For 8 crystals that contain sulfur, Grüneisen parameter, entropy at 298 K and mean nearest-neighbour distance as calculated with PBEsol using VASP.

```json
[
  {"crystal": "Cd3SnS4 (P4/mmm)", "Grüneisen parameter at 300 K": 2.2, "entropy at 298 K (J/(K·mol of atoms))": 39, "mean nearest-neighbour distance (Å)": 2.6882},
  {"crystal": "FeSeS (Pmn2_1)", "Grüneisen parameter at 300 K": 1.5, "entropy at 298 K (J/(K·mol of atoms))": 21, "mean nearest-neighbour distance (Å)": 2.2464},
  {"crystal": "CoSbS (P2_13)", "Grüneisen parameter at 300 K": 1.5, "entropy at 298 K (J/(K·mol of atoms))": 26, "mean nearest-neighbour distance (Å)": 2.3545},
  {"crystal": "IrSbS (P2_13)", "Grüneisen parameter at 300 K": 1.4, "entropy at 298 K (J/(K·mol of atoms))": 28, "mean nearest-neighbour distance (Å)": 2.4606},
  {"crystal": "PdS (P4_2/mmc)", "Grüneisen parameter at 300 K": 0.6, "entropy at 298 K (J/(K·mol of atoms))": 28, "mean nearest-neighbour distance (Å)": 2.3098},
  {"crystal": "Al2CdS4 (I-4)", "Grüneisen parameter at 300 K": 0.5, "entropy at 298 K (J/(K·mol of atoms))": 27, "mean nearest-neighbour distance (Å)": 2.2992},
  {"crystal": "Cd2HgTeS2 (P3m1)", "Grüneisen parameter at 300 K": 0.4, "entropy at 298 K (J/(K·mol of atoms))": 43, "mean nearest-neighbour distance (Å)": 2.5773},
  {"crystal": "AlInS2 (C2/c)", "Grüneisen parameter at 300 K": 0.4, "entropy at 298 K (J/(K·mol of atoms))": 35, "mean nearest-neighbour distance (Å)": 2.4322}
]
```

On the whole, the larger the mean nearest-neighbour distance, the higher the entropy at 298 K. For Cd3SnS4 the mean nearest-neighbour distance is larger than for Cd2HgTeS2 (2.6882 Å, 2.5773 Å), but the entropy at 298 K is lower (39 J/(K·mol of atoms), 43 J/(K·mol of atoms)). Cd3SnS4 tops the table in mean nearest-neighbour distance with 2.6882 Å, and FeSeS comes last with 2.2464 Å.